## Table of volume per atom, density of states near the Fermi level and Fermi velocity for crystals of the Cu3Au type that contain tungsten

Calculated data: volume per atom, density of states near the Fermi level and Fermi velocity of 6 crystals of the Cu3Au type that contain tungsten. Method: r2SCAN. Program: unnamed code.

```
crystal  volume per atom (Å³)  DOS within 0.2 eV of the Fermi level (states/eV per atom)  mean Fermi velocity (×10⁵ m/s)
NiW3                   14.569                                                        0.7                           5.504
CuW3                   14.813                                                        0.5                           6.729
RuW3                   15.438                                                        0.9                           6.036
AgW3                   15.885                                                        0.5                           6.756
W3Mo                   16.115                                                        1.2                           4.230
NbW3                   16.787                                                        1.4                           3.514
```

Density of states near the Fermi level and volume per atom tend to rise together. Where the density of states near the Fermi level is higher, the volume per atom is mostly larger. Compare NiW3 with AgW3. NiW3 has the higher density of states near the Fermi level (0.7 states/eV per atom against 0.5 states/eV per atom), but its volume per atom is smaller (14.569 Å³ against 15.885 Å³). The largest volume per atom is that of NbW3, at 16.787 Å³. The smallest volume per atom is that of NiW3, at 14.569 Å³.